Calculated Poisson's ratio, volume per atom and static permittivity of crystals that contain oxygen

For this exercise we take 6 crystals that contain oxygen and tabulate their Poisson's ratio, volume per atom and static permittivity. Every value was calculated with PBEsol, using VASP 6.6.1.

| crystal | Poisson's ratio | volume per atom (Å³) | static relative permittivity |
|---|---|---|---|
| V2ZnCdO7 (C2) | 0.3914 | 12.945 | 23.3 |
| LiBiO3 (R-3) | 0.3613 | 12.446 | 14.0 |
| ZrGeO4 (I4_1/a) | 0.3189 | 10.405 | 18.7 |
| BaMgC2O6 (R-3m) | 0.3096 | 12.004 | 9.5 |
| MgCdGe2O6 (R3) | 0.3051 | 10.558 | 12.1 |
| SiO2 (rutile) | 0.2100 | 7.867 | 10.6 |

The Poisson's ratio and the volume per atom broadly rise together: the crystals with a higher Poisson's ratio are, for the most part, those with a larger volume per atom. This does not hold for every pair. Although the Poisson's ratio of ZrGeO4 (0.3189) is higher than that of BaMgC2O6 (0.3096), the volume per atom of ZrGeO4 is smaller: 10.405 Å³ against 12.004 Å³. The largest volume per atom in the table belongs to V2ZnCdO7, at 12.945 Å³, and the smallest to SiO2, at 7.867 Å³.